For 8 crystals of space group R3, we collect here the band gap and effective electron mass as obtained from PBE+D3(BJ) calculations carried out in GPAW. Structural relaxation had been carried out beforehand with PBE, and these structures were used without change. The column for mean atomic mass is derived from the chemical formula rather than from the calculations.

```
crystal    band gap (eV)  mean atomic mass (u)  electron mass (mₑ)
Lu2AlGaO6           4.03                  54.3                0.37
AlGa3O6             3.02                  33.2                0.26
GaInBi2O6           2.97                  69.8                1.68
GaBi3O6             2.23                  79.3                1.52
Li2BiSbO6           1.68                  44.1                0.47
GaIn2BiO6           1.61                  60.4                0.59
MgZn5O6             1.13                  37.3                0.19
AlGaIn2S6           0.66                  51.9                0.09
```

A larger effective electron mass generally goes along with a higher mean atomic mass in this set. Not every pair follows this pattern. Although AlGa3O6 has a larger effective electron mass than AlGaIn2S6, 0.26 mₑ versus 0.09 mₑ, its mean atomic mass of 33.2 u is lower than that of AlGaIn2S6, which is 51.9 u.

It is worth recalling that PBE+D3(BJ) tends to give band gaps smaller than those measured.